This table contains the density and mean nearest-neighbour distance of 11 crystals that contain rhodium. All values were obtained from calculations with SCAN+rVV10 in VASP.

```
crystal                density (g/cm³)  mean nearest-neighbour distance (Å)
Li4AlGaRh2 (P-4m2)               5.322                               2.5382
ScRhS (half-Heusler)             5.887                               2.5449
Li2GaRh (F-43m)                  6.043                               2.5532
NiRh2 (Immm)                    11.731                               2.5649
ScRhSe (half-Heusler)            6.873                               2.6109
Rh2Ir (Immm)                    16.359                               2.6408
PdRh2 (Immm)                    12.482                               2.6723
ScRhTe (half-Heusler)            7.580                               2.6961
Pt3Rh (P4/mmm)                  19.841                               2.6995
Pt2Rh (I4/mmm)                  19.099                               2.7024
Au3Rh (Cu3Au type)              17.989                               2.8291
```

As a general tendency, rather than a rule, the crystals with a higher density are also those with a larger mean nearest-neighbour distance. Compared with ScRhTe, Rh2Ir has the higher density (16.359 g/cm³ against 7.580 g/cm³) and nevertheless the smaller mean nearest-neighbour distance (2.6408 Å against 2.6961 Å), contrary to the tendency. Replacing one element by the next member of its group, as in ScRhS 5.887 g/cm³, ScRhSe 6.873 g/cm³, ScRhTe 7.580 g/cm³, raises the density at each step. The 3 crystals that contain scandium have a mean density of 6.780 g/cm³, against 13.608 g/cm³ for the remaining crystals. Of the crystals in the table, Pt3Rh has the highest density (19.841 g/cm³) and Li4AlGaRh2 the lowest (5.322 g/cm³).